### Results for crystals that contain oxygen: band gaps

Listed here are band gaps for 15 crystals that contain oxygen. The values were obtained from calculations with r2SCAN in Quantum ESPRESSO. Structural relaxation had been carried out separately, with LDA, prior to these calculations. Values of mean atomic mass are taken from the formula and were not calculated.

```
crystal    structure  mean atomic mass (u)  band gap (eV)
Sr2TiMnO6     P4/mmm                    37           0.00
VCoO4           Cmmm                    29           0.00
Ir3RuO8         C2/m                    67           0.00
SrCaNb2O6     P4/mmm                    41           0.00
WO3          P-42_1m                    58           1.12
TiSiO4          Cmmm                    23           1.63
Ta2O5           Cmmm                    63           2.33
Zr2TiO6         Immm                    36           2.39
MgZnO2          P3m1                    30           2.41
HfTiO4        P2_1/c                    48           2.77
KNO3            Pnma                    20           3.36
MgO            Pm-3n                    20           3.37
Mg3ZnO4       P4/mmm                    25           3.60
MgO         P6_3/mmc                    20           4.16
MgO        rock salt                    20           5.90
```

Crystals with a higher mean atomic mass mostly have a smaller band gap. An exception is seen for HfTiO4 and VCoO4: HfTiO4 has the higher mean atomic mass of the two (48 u against 29 u), yet its band gap is larger (2.77 eV against 0.00 eV).